# Calculated change in volume per atom and distance to the site's neighbours of point defects in crystals that contain selenium

The following 10 point defects in crystals that contain selenium are shown with change in volume per atom and distance to the site's neighbours. The calculations used rev-vdW-DF2 and were run in VASP.

| crystal | crystal structure | defect | change in volume (%) | mean distance to neighbours (Å) |
|---|---|---|---|---|
| Sb2Te2Se | Cm | 25% Si | -5.27 | 2.83 |
| TaWSe2S2 | P3m1 | 12.5% P | -0.08 | 2.43 |
| Ge4TeSe2S | Pm | I-doped, cell of 32 atoms | -0.08 | 3.04 |
| ScAlSe3 | P3m1 | Sn-doped, cell of 35 atoms | 2.06 | 2.73 |
| TaMo3Se8 | P-6m2 | Br-doped, cell of 36 atoms | -0.15 | 2.64 |
| ZrSe3 | P2_1/m | 25% La | 6.12 | 3.02 |
| InSe | R3m | Si-doped, cell of 28 atoms | -0.32 | 2.57 |
| W4Te3Se2S3 | Pm | 25% Sb | 2.58 | 2.85 |
| Sb4Te5Se | R3m | 6.67% As | -1.82 | 2.78 |
| SnSe | I4/mmm | 25% Al, +0.75% biaxial strain in the (001) plane | -4.77 | 2.82 |

The distance to the site's neighbours and the change in volume per atom show no clear relation here. Averaged over the 4 crystals that contain tellurium, the distance to the site's neighbours is 2.88 Å. For the others it is 2.70 Å.